**Films that contain cadmium: surface energy and mean nearest-neighbour distance**

Here we turn to 11 films that contain cadmium, whose surface energy and mean nearest-neighbour distance were calculated with PET-MAD-S 1.6+D3(BJ). All calculations were made in UPET, and the table below sets out the results.

| crystal | crystal structure | film | surface energy (J/m²) | mean nearest-neighbour distance (Å) |
|---|---|---|---|---|
| Cd2HgTe2Se(010) | Imm2 | 4.6 Å | 0.32 | 2.6870 |
| HgCdTe2(11-20) | R3m | 7.0 Å | 0.37 | 2.7835 |
| Cd3TeSeS(11-20) | P3m1 | 4.4 Å | 0.37 | 2.5518 |
| ZnCdTe2(100) | Pmn2_1 | 6.8 Å | 0.40 | 2.6427 |
| CdSe(11-20) | wurtzite | 8.6 Å | 0.43 | 2.5908 |
| Cd2SeS(100) | Pmn2_1 | 4.3 Å | 0.45 | 2.4893 |
| ZnBe3Cd2Te3Se3(10-10) | P31m | 12.2 Å | 0.46 | 2.3376 |
| Na4ZnCdS4(001) | I222 | 10.9 Å | 0.46 | 2.5457 |
| ZnCd2SeS2(11-20) | P3m1 | 8.3 Å | 0.56 | 2.4001 |
| Zn4CdSe4S(100) | Imm2 | 6.0 Å | 0.61 | 2.3727 |
| Mg2CdO3(100) | C2/m | 19.8 Å | 0.95 | 2.1139 |

A larger mean nearest-neighbour distance mostly goes together with a lower surface energy in this table, although some crystals depart from this. One departure from the rule is found in ZnCdTe2(100), whose mean nearest-neighbour distance of 2.6427 Å is larger than the 2.5518 Å of Cd3TeSeS(11-20), while its surface energy of 0.40 J/m² is higher than the 0.37 J/m² of Cd3TeSeS(11-20). The largest mean nearest-neighbour distance in the table belongs to HgCdTe2(11-20) (2.7835 Å), the smallest to Mg2CdO3(100) (2.1139 Å).